**Table of minimum direct gap and surface energy relative to the bulk and H2: films with (110) faces**

For 11 films with (110) faces, the table shows minimum direct gap and surface energy relative to the bulk and H2. These are results of PBEsol calculations run in GPAW.

```
crystal      crystal structure              film  minimum direct gap (eV)  surface energy against bulk and H2 (J/m²)
Sn(110)                diamond   9.2 Å, H-capped                    0.580                                       0.47
GeSn(110)          zinc blende  10.8 Å, H-capped                    0.544                                       0.44
SiGeSn(110)               C2/m   7.9 Å, H-capped                    2.037                                       0.43
Ge3Sn(110)                C2/m   4.0 Å, H-capped                    2.195                                       0.42
SiGe3(110)                C2/m  11.4 Å, H-capped                    1.020                                       0.36
Ge(110)                diamond   4.0 Å, H-capped                    2.059                                       0.35
SiGe(110)          zinc blende  21.5 Å, H-capped                    0.692                                       0.31
Si(110)                   C2/m   6.5 Å, H-capped                    2.276                                       0.14
SiC(110)           zinc blende   6.2 Å, H-capped                    2.334                                      -0.04
SnC(110)           zinc blende  10.7 Å, H-capped                    1.664                                      -0.22
C(110)                 diamond   5.0 Å, H-capped                    2.343                                      -0.78
```

As a rule, though with exceptions, a crystal with a larger minimum direct gap here has a lower surface energy relative to the bulk and H2. SiGeSn(110) goes against this. Its minimum direct gap is larger than that of SiGe(110) (2.037 eV against 0.692 eV), yet its surface energy relative to the bulk and H2 is higher (0.43 J/m² against 0.31 J/m²). Ge3Sn(110) is another exception. It has the larger minimum direct gap (2.195 eV against 1.664 eV for SnC(110)), yet its surface energy relative to the bulk and H2 is higher, at 0.42 J/m² against -0.22 J/m². The surface energy relative to the bulk and H2 ranges from -0.78 J/m² for C(110) to 0.47 J/m² for Sn(110). SiC(110) and C(110) have nearly the same minimum direct gap (2.334 eV and 2.343 eV) but clearly different surface energy relative to the bulk and H2: -0.04 J/m² against -0.78 J/m². Mean surface energy relative to the bulk and H2: -0.35 J/m² for the 3 crystals that contain carbon, 0.36 J/m² for the rest.